**A look at band gaps in crystals that contain gallium**

None of the values below were measured. The band gaps of these 13 crystals that contain gallium were calculated with BLYP in SIESTA. These values rest on structures that had already been relaxed with a different method, PBEsol. No calculation was needed for the mean atomic mass, which the formula determines.

| crystal | structure | band gap (eV) | mean atomic mass (u) |
|---|---|---|---|
| Ga2O3 | C2/m | 2.268 | 37.5 |
| Al2GaInO6 | P-6m2 | 2.153 | 33.5 |
| Ga2O3 | R3m | 2.005 | 37.5 |
| AlGaIn2O6 | P-6m2 | 1.893 | 42.2 |
| LiGaSe2 | Ibam | 1.653 | 58.7 |
| Sc3AlGaInN6 | Cm | 1.385 | 35.9 |
| GaCuO2 | Pna2_1 | 0.252 | 41.3 |
| AlGa | Cmmm | 0.000 | 48.4 |
| Ga5AsP2N2 | I-4m2 | 0.000 | 51.3 |
| Al2Ga4P3N3 | Pm | 0.000 | 39.0 |
| Al2Ga4Sb3N3 | Pm | 0.000 | 61.7 |
| AlGaIn2Se6 | P-6m2 | 0.000 | 80.0 |
| GaMo2C | P6_3/mmc | 0.000 | 68.4 |

As a rule, the band gap falls as the mean atomic mass rises in this table. The tendency has exceptions, among them LiGaSe2 and Al2Ga4P3N3. Although the mean atomic mass of LiGaSe2 is higher, at 58.7 u against 39.0 u, its band gap is larger: 1.653 eV against 0.000 eV.